Calculated minimum direct gap, elastic constant C12 and transverse speed of sound for crystals of two elements

The numbers in this table are calculated, not measured: minimum direct gap, elastic constant C12 and transverse speed of sound for 10 crystals of two elements, from PBE+D3(BJ) runs in CP2K.

```
crystal,structure,minimum direct gap (eV),C12 (GPa),transverse speed of sound (km/s)
AlAs,Pa-3,0.395,43.48,3.296
AlAs,wurtzite,1.793,49.87,3.276
ZnS,wurtzite,2.177,58.68,2.795
BaO,rock salt,2.012,39.85,2.700
InP,wurtzite,0.599,47.98,2.569
ZnSe,wurtzite,1.279,49.47,2.260
ZnTe,wurtzite,1.233,37.89,1.992
Ba3Si2,P4_32_12,0.463,20.13,1.919
In2Te5,I4/m,0.974,6.86,1.651
AgBr,zinc blende,0.982,31.50,0.593
```

AlAs (Pa-3) comes out with the highest transverse speed of sound, 3.296 km/s. The lowest transverse speed of sound belongs to AgBr, at 0.593 km/s. Transverse speed of sound and elastic constant C12 tend to go up together here: where the transverse speed of sound is higher, the elastic constant C12 is mostly higher as well. Compare AlAs (Pa-3) with ZnS: transverse speed of sound is 3.296 km/s and 2.795 km/s, elastic constant C12 is 43.48 GPa and 58.68 GPa. So AlAs (Pa-3) has the higher transverse speed of sound but the lower elastic constant C12. The transverse speed of sound drops steadily down the group: ZnS 2.795 km/s, ZnSe 2.260 km/s, ZnTe 1.992 km/s.